The density and lattice parameter a of crystals of space group F-43m

This table brings together 15 crystals of space group F-43m and reports their density and lattice parameter a, which we compute with rigid-ion Morse in LAMMPS 22 Jul 2025. We derive the mean atomic mass from the formula rather than from the calculations.

| crystal | mean atomic mass (u) | density (g/cm³) | a (Å) |
|---|---|---|---|
| BaSrZrSnO6 | 53 | 6.225 | 8.27 |
| BaSrZrTiO6 | 46 | 5.685 | 8.13 |
| BaCaZrTiO6 | 41 | 5.187 | 8.08 |
| Zn4SiSnO8 | 38 | 6.074 | 8.37 |
| TiNi4SnO8 | 38 | 5.721 | 8.50 |
| TiNi4GeO8 | 35 | 5.536 | 8.34 |
| Ni4SiGeO8 | 33 | 5.600 | 8.19 |
| ZnCr4CoO8 | 33 | 5.208 | 8.37 |
| TiNi4SiO8 | 31 | 5.175 | 8.26 |
| MgZnO2 | 30 | 4.252 | 9.13 |
| MgCr4CoO8 | 30 | 4.718 | 8.39 |
| MgCr4NiO8 | 30 | 4.721 | 8.38 |
| CaMgCr4O8 | 29 | 4.155 | 8.62 |
| SiGeO4 | 27 | 2.417 | 7.68 |
| MgAl4CoO8 | 23 | 4.036 | 8.07 |

The mean atomic mass and the density mostly rise together in this table. One exception involves BaCaZrTiO6 and Ni4SiGeO8. Although BaCaZrTiO6 has the higher mean atomic mass, with 41 u against 33 u, its density of 5.187 g/cm³ is lower than that of Ni4SiGeO8, 5.600 g/cm³. BaCaZrTiO6 has heavier atoms than Ni4SiGeO8 and is still the less dense crystal. Each atom occupies 13.205 Å³ on average, compared with 9.817 Å³, and this accounts for the difference. We also find the reverse behaviour for BaSrZrTiO6 and Zn4SiSnO8: the mean atomic mass of BaSrZrTiO6 (46 u) is higher than that of Zn4SiSnO8 (38 u), but the density of BaSrZrTiO6 (5.685 g/cm³) is lower than that of Zn4SiSnO8 (6.074 g/cm³). Although its atoms are heavier, BaSrZrTiO6 is less dense than Zn4SiSnO8. The reason is the volume per atom, which is 13.436 Å³ for BaSrZrTiO6 and 10.473 Å³ for Zn4SiSnO8. BaSrZrSnO6 has the highest density in the table, 6.225 g/cm³, and SiGeO4 the lowest, 2.417 g/cm³. The 3 crystals that contain tin have a mean density of 6.007 g/cm³, the others one of 4.724 g/cm³. Replacing one element by the next in its group raises the density each time: TiNi4SiO8 5.175 g/cm³, TiNi4GeO8 5.536 g/cm³, TiNi4SnO8 5.721 g/cm³.